For 12 crystals of space group P4/nmm, the Poisson's ratio, transverse speed of sound and formation energy were calculated with SevenNet-0, using SevenNet 0.13.0. The results are collected in the following table.

```
crystal   Poisson's ratio  transverse speed of sound (km/s)  formation energy (eV/atom)
ZrCoBC               0.36                              3.21                      -0.637
CoNiPt               0.39                              2.07                       0.041
NiSiGe               0.42                              1.85                      -0.294
ThSbS                0.36                              1.82                      -1.394
CoSiGe               0.42                              1.82                      -0.329
CoPdGe               0.41                              1.81                      -0.416
ThCo2Ge2             0.41                              1.65                      -0.646
ThSbSe               0.36                              1.58                      -1.283
ThSbTe               0.36                              1.52                      -1.074
InAuBi               0.43                              0.82                      -0.143
InAuSn               0.44                              0.78                      -0.215
MgHgBi               0.43                              0.77                      -0.109
```

The formation energy and the Poisson's ratio went largely together: a higher formation energy usually came with a higher Poisson's ratio. An exception was found in CoNiPt and NiSiGe. Although the formation energy was higher for CoNiPt (0.041 eV/atom) than for NiSiGe (-0.294 eV/atom), the Poisson's ratio of CoNiPt was lower: 0.39 against 0.42. The series ThSbS -1.394 eV/atom, ThSbSe -1.283 eV/atom, ThSbTe -1.074 eV/atom showed a steady rise of the formation energy as one element was replaced by the next one down its group. Of all the crystals listed, CoNiPt had the highest formation energy and ThSbS the lowest. Splitting the table into the 3 crystals that contain antimony and the rest gave mean values of the formation energy of -1.250 eV/atom and -0.305 eV/atom, respectively.